## Calculated gap between filled and empty levels and substitution energy for point defects in crystals that contain oxygen

For 7 point defects in crystals that contain oxygen the calculated gap between filled and empty levels and substitution energy are given below. The calculations used SOGGA and were run in VASP.

| crystal | crystal structure | defect | gap between filled and empty levels (eV) | substitution energy (eV) |
|---|---|---|---|---|
| CuScO2 | P6_3/mmc | Y-doped, cell of 32 atoms | 2.248 | 0.3 |
| Zn4GeSnO8 | F-43m | Cd-doped, cell of 28 atoms | 0.744 | 1.1 |
| SrTiO3 | I4/mcm | Si-doped, cell of 40 atoms | 0.000 | 10.4 |
| HfSiO4 | I4_1/amd | Ru-doped, cell of 48 atoms | 0.568 | 11.3 |
| Cu2GeO4 | I4_1/amd | Si-doped, cell of 28 atoms | 0.000 | -3.0 |
| GeO2 | P4_2/mnm | Pt-doped, cell of 24 atoms | 1.320 | 3.8 |
| ZrO2 | P2_1/c | Pt-doped, cell of 24 atoms | 2.160 | 9.9 |

Ru-doped HfSiO4 has the highest substitution energy here, at 11.3 eV, and Si-doped Cu2GeO4 the lowest, at -3.0 eV. In this table I see no clear relation between substitution energy and gap between filled and empty levels. Averaged over the 3 crystals that contain germanium, the substitution energy is 0.6 eV. For the rest it is 8.0 eV.

Here the defects carry no charge, and the energies assume that atoms are exchanged with the pure elements.